For 8 sheets that contain tin we calculated the band gap and energy above the bulk with rev-vdW-DF2, running VASP 6.6.1, and the results are summarised below.

| crystal | form | band gap (eV) | energy above the bulk (J/m²) |
|---|---|---|---|
| CuSnO2 | 3 layers | 0.000 | 0.27 |
| PbSnS2 | single layer | 1.384 | 0.48 |
| MoSnO5 | 2 layers | 2.354 | 0.40 |
| TiSn2Se6 | single layer | 0.000 | 0.32 |
| CaSnI2F2 | single layer | 2.159 | 0.26 |
| GeSnPbTe4 | single layer | 0.000 | 0.44 |
| HgSnS2 | single layer | 0.000 | 0.76 |
| CdSn5O6 | single layer | 1.461 | 0.44 |

The energy above the bulk and the band gap do not appear to be related here in any clear way. Of these crystals, HgSnS2 has the highest energy above the bulk, at 0.76 J/m², whilst CaSnI2F2 has the lowest energy above the bulk, at 0.26 J/m².